### The minimum direct gap and lattice parameter a of crystals of space group P2_13

Using LAK calculations run in VASP, the minimum direct gap and lattice parameter a were determined for 7 crystals of space group P2_13. The results are shown below. The mean atomic mass listed in the table is obtained from the formula, not from the calculations.

```
crystal  mean atomic mass (u)  minimum direct gap (eV)  a (Å)
FeSi                    41.97                      0.6  4.436
RuSi                    64.58                      0.5  4.746
OsSi                   109.16                      0.8  4.783
RuGe                    86.85                      0.3  4.919
IrSbS                  115.35                      2.1  6.167
IrSbSe                 130.98                      1.8  6.319
IrSbTe                 147.19                      1.4  6.535
```

Among all entries, the largest lattice parameter a is found for IrSbTe and the smallest lattice parameter a for FeSi, with values of 6.535 Å and 4.436 Å respectively. In these crystals, a larger lattice parameter a generally goes along with a higher mean atomic mass. A counterexample is provided by RuGe, whose lattice parameter a of 4.919 Å is larger than the 4.783 Å of OsSi, while its mean atomic mass of 86.85 u is lower than that of OsSi, which is 109.16 u. A steady rise of the lattice parameter a is seen in IrSbS 6.167 Å, IrSbSe 6.319 Å, IrSbTe 6.535 Å, a series whose members differ only in one element taken from successive rows of the same group.